Computed lattice parameter b and volume per atom for crystals of space group P2_12_12_1 that contain oxygen

The values in the table below are the lattice parameter b and volume per atom of 16 crystals of space group P2_12_12_1 that contain oxygen, calculated with PBE+U using VASP.

| crystal | b (Å) | volume per atom (Å³) |
|---|---|---|
| Mn2GeO4 | 6.37 | 12.7 |
| NaLiMn2O3 | 6.37 | 12.7 |
| NaNi2AgO3 | 6.22 | 13.4 |
| KNiBO3 | 6.88 | 13.6 |
| MnCrSnO4 | 6.27 | 13.6 |
| KCoBO3 | 6.91 | 13.9 |
| Na2MnFeO3 | 6.45 | 14.0 |
| Ni2Ag2O3 | 6.59 | 14.0 |
| SrMnSiO4 | 6.45 | 14.2 |
| KFeBO3 | 7.03 | 14.5 |
| SrScFeO4 | 6.66 | 14.7 |
| EuSiPbO4 | 7.32 | 15.2 |
| K2MnNiO3 | 6.56 | 16.2 |
| SrMnPbO4 | 7.30 | 16.3 |
| SrMnTlO4 | 7.65 | 16.3 |
| CsRbFeO2 | 6.99 | 27.6 |

SrMnTlO4 comes out with the largest lattice parameter b in the table (7.65 Å), and NaNi2AgO3 with the smallest lattice parameter b (6.22 Å). The lattice parameter b and the volume per atom broadly go together here, so that a larger lattice parameter b usually comes with a larger volume per atom. Not every pair fits, though. KNiBO3 has a lattice parameter b of 6.88 Å and SrMnSiO4 one of 6.45 Å, so KNiBO3 is the one with the larger lattice parameter b, and still its volume per atom of 13.6 Å³ is smaller than the 14.2 Å³ of SrMnSiO4.